For 9 point defects in crystals that contain oxygen, the table reports maximum atomic spin moment and gap between filled and empty levels as obtained from calculations with PBE+D4. These calculations were carried out in CP2K. The geometries used here come from an earlier relaxation with PBEsol.

```
crystal    crystal structure                                      defect  max. spin moment of an atom (μB)  gap between filled and empty levels (eV)
Rb3As5O9                P31m                Rb vacancy, cell of 33 atoms                              0.12                                       0.0
SiO2                  C222_1                  Al-doped, cell of 36 atoms                              0.18                                       0.0
LiAsO3                   R-3                   F-doped, cell of 40 atoms                              0.41                                       0.5
InCuO2                  R-3m            O interstitial, cell of 29 atoms                              0.46                                       0.0
RbTlO                 P4/nmm                   P-doped, cell of 24 atoms                              0.48                                       0.0
Si2CO6                    C2                                      25% Sb                              0.49                                       0.6
AlGaIn2O6                 R3  In vacancy (site 1 of 2), cell of 39 atoms                              0.54                                       0.0
LiAlO2                  R-3m            H interstitial, cell of 29 atoms                              0.85                                       1.7
Al2O3                   C2/m                                     8.33% N                              0.88                                       1.7
```

Across the table, the maximum atomic spin moment is largest for Al2O3 with 8.33% N and smallest for the Rb vacancy in Rb3As5O9. The two values are 0.88 μB and 0.12 μB. In most cases, a larger maximum atomic spin moment goes with a larger gap between filled and empty levels. The In vacancy in AlGaIn2O6 runs against this tendency when compared with F-doped LiAsO3. Its maximum atomic spin moment is larger, with 0.54 μB as opposed to 0.41 μB. Its gap between filled and empty levels, however, is smaller, with 0.0 eV as opposed to 0.5 eV. Crystals that contain aluminium number 3 in this table. Their mean maximum atomic spin moment is 0.76 μB, compared with 0.36 μB for the others.